## Crystals of three elements and their maximum zone-centre phonon frequency without LO shift, band gap, shear modulus and bulk modulus

For 13 crystals of three elements, the maximum zone-centre phonon frequency without LO shift, band gap, shear modulus and bulk modulus were calculated with vdW-DF-cx, using SIESTA, and the results are collected in the following table.

| crystal | structure | max. phonon at Γ, no LO shift (cm⁻¹) | band gap (eV) | shear modulus (GPa) | bulk modulus (GPa) |
|---|---|---|---|---|---|
| HgPbTe2 | R-3m | 113 | 0.0 | 14.78 | 49.9 |
| Cs3BrCl2 | Immm | 118 | 4.7 | 6.34 | 14.0 |
| GeSnPb2 | P-4m2 | 177 | 0.0 | 14.67 | 37.0 |
| KPbCl3 | cubic perovskite | 187 | 1.9 | 9.24 | 28.9 |
| CsNbSe3 | cubic perovskite | 192 | 0.0 | 37.77 | 67.6 |
| HfNiGe | half-Heusler | 240 | 0.6 | 77.51 | 143.0 |
| NaLi2As | Heusler | 328 | 1.2 | 22.71 | 31.2 |
| LiNbCl6 | R-3 | 364 | 1.9 | 14.48 | 21.2 |
| Al3SbAs2 | P3m1 | 370 | 0.7 | 34.78 | 62.8 |
| LiLuCu2 | Heusler | 376 | 0.0 | 13.35 | 77.7 |
| Ta2VP3 | P-6 | 424 | 0.0 | 50.92 | 156.2 |
| HfSnC2 | P-4m2 | 654 | 0.5 | 46.95 | 135.7 |
| Ta2VC3 | P-6 | 817 | 0.0 | 82.06 | 263.1 |

A tendency can be seen in the table: a higher bulk modulus mostly comes with a higher maximum zone-centre phonon frequency without LO shift. Compare HgPbTe2 with LiNbCl6. The bulk modulus is higher for HgPbTe2 (49.9 GPa, against 21.2 GPa), while the maximum zone-centre phonon frequency without LO shift of HgPbTe2 is lower (113 cm⁻¹, against 364 cm⁻¹). A further exception is found when HfNiGe is compared with Al3SbAs2: HfNiGe has the higher bulk modulus (143.0 GPa against 62.8 GPa), yet its maximum zone-centre phonon frequency without LO shift is lower than that of Al3SbAs2 (240 cm⁻¹ against 370 cm⁻¹). For the 3 crystals that contain lead, the maximum zone-centre phonon frequency without LO shift averages 159 cm⁻¹, against 388 cm⁻¹ for the other crystals. Ta2VC3 shows the highest maximum zone-centre phonon frequency without LO shift in the table (817 cm⁻¹), while the lowest belongs to HgPbTe2 (113 cm⁻¹).